# Minimum direct gaps of crystals of space group F-43m

The table below collects the minimum direct gaps for 10 crystals of space group F-43m, computed with HSE06 in VASP. One thing to keep in mind is that the structures were relaxed beforehand with a different method, r2SCAN. Unlike the other columns, the mean atomic mass follows from the formula alone.

<table>
<tr><th>crystal</th><th>mean atomic mass (u)</th><th>minimum direct gap (eV)</th></tr>
<tr><td>SiPb6O8</td><td>93.29</td><td>3.42</td></tr>
<tr><td>NaHfTiBiO6</td><td>55.43</td><td>2.45</td></tr>
<tr><td>KLaHfTiO6</td><td>50.04</td><td>3.89</td></tr>
<tr><td>NaLaHfTiO6</td><td>48.43</td><td>3.95</td></tr>
<tr><td>KBaNbSnO6</td><td>48.40</td><td>4.76</td></tr>
<tr><td>LiLaHfTiO6</td><td>46.82</td><td>3.94</td></tr>
<tr><td>KBaTiNbO6</td><td>41.32</td><td>2.93</td></tr>
<tr><td>SiGe6O8</td><td>39.46</td><td>3.64</td></tr>
<tr><td>Si7PbC8</td><td>31.24</td><td>2.31</td></tr>
<tr><td>ZnAl4CdO8</td><td>29.55</td><td>5.04</td></tr>
</table>

As for minimum direct gap and mean atomic mass, I can't see a clear link between them in these numbers.